## Calculated density and mean nearest-neighbour distance for crystals that contain hafnium

Listed below are 14 crystals that contain hafnium together with their density and mean nearest-neighbour distance, as obtained from calculations with PBE in VASP 6.6.1.

```
crystal            density (g/cm³)  mean nearest-neighbour distance (Å)
HfVN2 (P-6m2)                10.48                               2.1461
HfMo2SnS8 (C2/m)              4.72                               2.4530
Hf2N2O (Cc)                  10.51                               2.0566
Hf5TaN6 (Amm2)               13.92                               2.2430
Hf3NbO8 (Pmm2)                9.40                               2.0498
HfNiSi2 (Pmn2_1)              8.56                               2.4620
Zr3Hf4C3N4 (I4mm)            10.45                               2.2872
Hf2MoN3 (P-3m1)              12.25                               2.2204
Zr2HfN3 (P2_1/m)              9.31                               2.2623
Hf2NiRu (Immm)               12.91                               2.7619
HfTiSi2 (Pmmn)                7.16                               2.6221
Hf2SiGeO8 (Pmmm)              7.50                               1.9099
Hf5Te4 (I4/m)                10.65                               2.9405
HfTaC2 (R-3m)                13.48                               2.2639
```

The crystals Hf5Te4 and Hf2SiGeO8 mark the two ends of the range in mean nearest-neighbour distance, with 2.9405 Å and 1.9099 Å, respectively. No clear relation between mean nearest-neighbour distance and density can be seen in this table.

Calculations of this kind do not show whether all of these crystals can be made. Some of them exist only on paper.